Included here are 7 aluminium vacancies in crystals that contain oxygen, each with its defect formation energy, outward shift of the neighbours and maximum shift of a host atom. The calculations were carried out in SevenNet 0.13.0 at the SevenNet-l3i5+D3(BJ) level.

| crystal | crystal structure | defect | defect formation energy (eV) | mean outward shift of neighbours (Å) | max. shift of a host atom (Å) |
|---|---|---|---|---|---|
| AlGaCu2O4 | P-3m1 | Al vacancy, cell of 31 atoms | 9.592 | 0.13 | 0.133 |
| LiAlO2 | R-3m | Al vacancy, cell of 63 atoms | 11.346 | 0.13 | 0.129 |
| ScAlIn2O6 | R3 | Al vacancy, cell of 39 atoms | 11.619 | 0.18 | 0.195 |
| LaYAl2O6 | R32 | Al vacancy, cell of 39 atoms | 11.622 | 0.12 | 0.563 |
| AlInO3 | R3c | Al vacancy, cell of 39 atoms | 11.668 | 0.13 | 0.216 |
| AlGaO3 | R-3 | Al vacancy, cell of 39 atoms | 11.995 | 0.17 | 0.256 |
| Al2O3 | R-3 | Al vacancy (site 2 of 3), cell of 39 atoms | 12.180 | 0.09 | 0.363 |

The values of maximum shift of a host atom span from 0.129 Å (the Al vacancy in LiAlO2) up to 0.563 Å (the Al vacancy in LaYAl2O6). In most cases, the entries with a higher defect formation energy are also those with a larger maximum shift of a host atom. The Al vacancy in AlGaO3 and the Al vacancy in LaYAl2O6 go against this tendency. The defect formation energy of the Al vacancy in AlGaO3 is higher (11.995 eV compared with 11.622 eV), but its maximum shift of a host atom, at 0.256 Å, is smaller than the 0.563 Å of the Al vacancy in LaYAl2O6. The Al vacancy in ScAlIn2O6 and the Al vacancy in LaYAl2O6 have nearly the same defect formation energy (11.619 eV and 11.622 eV) but clearly different values of maximum shift of a host atom (0.195 Å and 0.563 Å).